The shear modulus, entropy at 298 K and density of states near the Fermi level of crystals that contain phosphorus

This table collects calculated shear modulus, entropy at 298 K and density of states near the Fermi level for 8 crystals that contain phosphorus. The calculations were carried out in VASP with PBEsol.

| crystal | shear modulus (GPa) | entropy at 298 K (J/(K·mol of atoms)) | DOS within 0.2 eV of the Fermi level (states/eV per atom) |
|---|---|---|---|
| In2SbP (P3m1) | 23 | 38.83 | 0.05 |
| Li2CuP (P6_3/mmc) | 49 | 23.14 | 0.09 |
| YP (rock salt) | 62 | 27.83 | 0.11 |
| InBP2 (P3m1) | 43 | 23.56 | 0.14 |
| KRh2P2 (I4/mmm) | 38 | 29.12 | 0.29 |
| SrRu2P2 (I4/mmm) | 59 | 28.35 | 0.33 |
| LaNi2P2 (I4/mmm) | 86 | 29.94 | 0.36 |
| MoP (Pnma) | 125 | 22.67 | 0.51 |

On the whole, crystals with a higher shear modulus also have a higher density of states near the Fermi level, although the pattern is not perfect. One exception concerns Li2CuP and KRh2P2. The shear modulus is higher for Li2CuP (49 GPa) than for KRh2P2 (38 GPa), while the density of states near the Fermi level of Li2CuP, at 0.09 states/eV per atom, is lower than that of KRh2P2, at 0.29 states/eV per atom.